Using UPET at the PET-OMat-S level, we calculated the substitution energy and change in volume per atom of 10 germanium-doped crystals that contain nitrogen. The results are tabulated below.

| crystal | crystal structure | defect | substitution energy (eV) | change in volume (%) |
|---|---|---|---|---|
| Al2In6AsN7 | Cm | Ge-doped, cell of 32 atoms | 0.3 | -1.89 |
| Mg2InSbN4 | Pmn2_1 | Ge-doped, cell of 32 atoms | -0.3 | -1.56 |
| Sc3InN | Pm-3m | Ge-doped, cell of 35 atoms | -0.2 | -1.07 |
| GaAl3N4 | P3m1 | Ge-doped, cell of 32 atoms | 1.3 | -0.58 |
| Al3Ga5N8 | P3m1 | Ge-doped, cell of 48 atoms | 1.2 | -0.12 |
| AlN | zinc blende | Ge-doped, cell of 54 atoms | 2.5 | -0.09 |
| GaInN2 | P-4m2 | Ge-doped, −2% biaxial strain in the (001) plane, cell of 32 atoms | 0.6 | 0.14 |
| Al3GaIn2N6 | P3m1 | Ge-doped, cell of 36 atoms | 2.9 | 0.36 |
| ScAlN2 | Cm | Ge-doped, cell of 36 atoms | 2.6 | 0.57 |
| Li3BN2 | P4_2/mnm | Ge-doped, cell of 24 atoms | 4.3 | 6.39 |

At 6.39 %, the change in volume per atom of Ge-doped Li3BN2 is the largest in the set. At the other end, Ge-doped Al2In6AsN7 has a change in volume per atom of -1.89 %. Crystals with a larger change in volume per atom generally have a higher substitution energy as well, although the trend is not without exceptions. Ge-doped GaInN2 and Ge-doped GaAl3N4 go against this tendency. Ge-doped GaInN2 has the larger change in volume per atom (0.14 % against -0.58 %), yet its substitution energy is lower (0.6 eV against 1.3 eV).